## Formation energy and mean nearest-neighbour distance for a set of crystals of three elements

The table lists formation energy and mean nearest-neighbour distance for 21 crystals of three elements, calculated with optB88-vdW in VASP 6.6.1.

| crystal | structure | formation energy (eV/atom) | mean nearest-neighbour distance (Å) |
|---|---|---|---|
| In2Ag9Au | Cmmm | −0.03 | 2.9209 |
| TaInSe4 | P-6m2 | −0.42 | 2.7027 |
| GeSnSe4 | P2/m | −0.22 | 2.6615 |
| LiAl2Pd | Heusler | −0.65 | 2.6427 |
| MnFe2Pt | P-6m2 | 0.15 | 2.6316 |
| In3SbP2 | Imm2 | −0.15 | 2.6226 |
| Si2Ge3Sn3 | Fmm2 | 0.09 | 2.5478 |
| KGa9Co2 | P6/mmm | −0.25 | 2.5455 |
| GaPd5P | P4/mmm | −0.51 | 2.5345 |
| ZnBeTe2 | Pmc2_1 | −0.42 | 2.5103 |
| PdRuGe2 | Pmc2_1 | −0.32 | 2.5026 |
| Ge2Sn5C3 | P3m1 | 0.62 | 2.3910 |
| Be2HgP2 | P-3m1 | −0.04 | 2.3457 |
| AgBiO2 | P4mm | −0.77 | 2.2963 |
| HfMoN2 | P312 | −1.13 | 2.2309 |
| TaNbN2 | P4/mmm | −1.05 | 2.2177 |
| GaBP2 | P-4m2 | −0.22 | 2.1251 |
| Nb3B2C | Amm2 | −0.34 | 1.9628 |
| NbSi2C3 | P3m1 | 0.00 | 1.9410 |
| Mo3B2C | Amm2 | −0.07 | 1.9019 |
| CaB2C2 | I4/mcm | −0.49 | 1.7646 |

- The highest formation energy in the table belongs to Ge2Sn5C3 (0.62 eV/atom), the lowest to HfMoN2 (−1.13 eV/atom).
- Within this set, mean nearest-neighbour distance does not follow formation energy in any clear way.
- Mean formation energy: 0.16 eV/atom for the 3 crystals that contain tin, −0.37 eV/atom for the remaining ones.